# A table of crystals of space group C2/m with their minimum direct gaps

We consider 6 crystals of space group C2/m. Their minimum direct gaps, given in the table, are results of AM05 calculations carried out in SIESTA 5.4.2. The crystal structures used here had previously been relaxed with PBE. Unlike the other columns, the mean atomic mass is not calculated but obtained from the formula of each crystal.

| crystal | mean atomic mass (u) | minimum direct gap (eV) |
|---|---|---|
| ZnSiO3 | 28.29 | 2.708 |
| Mg5ZnO6 | 23.57 | 3.716 |
| ZrHfGe2O8 | 45.25 | 1.176 |
| MgZnO2 | 30.42 | 2.504 |
| Ba2LaNbO6 | 60.25 | 3.083 |
| Al4GeO8 | 23.73 | 3.597 |

A higher mean atomic mass is generally accompanied by a smaller minimum direct gap in this table. One exception is Ba2LaNbO6. Its mean atomic mass of 60.25 u exceeds the 30.42 u of MgZnO2, while its minimum direct gap, at 3.083 eV, is larger than that of MgZnO2, at 2.504 eV.